We collect here the elastic constant C13 and maximum zone-centre phonon frequency without LO shift of 11 crystals of space group P-42m. Each value was computed with PBE using VASP 6.6.1.

```json
[
  {"crystal": "Al2GaInSb4", "C13 (GPa)": 32.5, "max. phonon at Γ, no LO shift (cm⁻¹)": 306},
  {"crystal": "Ga4SbAsP2", "C13 (GPa)": 42.5, "max. phonon at Γ, no LO shift (cm⁻¹)": 318},
  {"crystal": "CaZn6CdS8", "C13 (GPa)": 51.8, "max. phonon at Γ, no LO shift (cm⁻¹)": 339},
  {"crystal": "MgZn6CdS8", "C13 (GPa)": 54.1, "max. phonon at Γ, no LO shift (cm⁻¹)": 369},
  {"crystal": "Zn6BeCdS8", "C13 (GPa)": 56.4, "max. phonon at Γ, no LO shift (cm⁻¹)": 498},
  {"crystal": "Y2GaInN4", "C13 (GPa)": 102.3, "max. phonon at Γ, no LO shift (cm⁻¹)": 587},
  {"crystal": "Sc2GaInN4", "C13 (GPa)": 116.0, "max. phonon at Γ, no LO shift (cm⁻¹)": 620},
  {"crystal": "YAl2InN4", "C13 (GPa)": 121.4, "max. phonon at Γ, no LO shift (cm⁻¹)": 646},
  {"crystal": "ScAlGa2N4", "C13 (GPa)": 132.2, "max. phonon at Γ, no LO shift (cm⁻¹)": 680},
  {"crystal": "B4Sb2AsP", "C13 (GPa)": 62.5, "max. phonon at Γ, no LO shift (cm⁻¹)": 699},
  {"crystal": "GaInB2N4", "C13 (GPa)": 151.0, "max. phonon at Γ, no LO shift (cm⁻¹)": 883}
]
```

The maximum zone-centre phonon frequency without LO shift ranges from 306 cm⁻¹ for Al2GaInSb4 to 883 cm⁻¹ for GaInB2N4. Crystals with a higher elastic constant C13 tend to have a higher maximum zone-centre phonon frequency without LO shift. The trend does not hold for Sc2GaInN4 relative to B4Sb2AsP. The elastic constant C13 is higher for Sc2GaInN4 (116.0 GPa) than for B4Sb2AsP (62.5 GPa). The maximum zone-centre phonon frequency without LO shift of Sc2GaInN4 (620 cm⁻¹) is nonetheless lower than that of B4Sb2AsP (699 cm⁻¹). The 5 crystals that contain nitrogen have a mean maximum zone-centre phonon frequency without LO shift of 683 cm⁻¹. The remaining crystals average 422 cm⁻¹.